This section reports calculated Young's modulus, elastic constant C13 and lattice parameter a for 6 crystals with the half-Heusler structure. All values come from PET-OMat-S calculations carried out in UPET 0.3.1.

```
crystal	Young's modulus (GPa)	C13 (GPa)	a (Å)
CoPtSi	175.84	119	5.5121
CoPtGe	124.19	124	5.6716
PtIrSi	225.51	109	5.6810
PdPtSi	99.01	155	5.7307
PdRuGe	145.72	114	5.8004
PtIrGe	186.50	122	5.8219
```

As a rule, though not without exceptions, the crystals with a higher Young's modulus are those with a lower elastic constant C13. One departure from the trend involves PtIrGe and PdRuGe. The Young's modulus is 186.50 GPa for PtIrGe and 145.72 GPa for PdRuGe, whereas the elastic constant C13 is 122 GPa and 114 GPa respectively, so the elastic constant C13 of PtIrGe is higher despite its higher Young's modulus. The Young's modulus ranges from 99.01 GPa for PdPtSi up to 225.51 GPa for PtIrSi.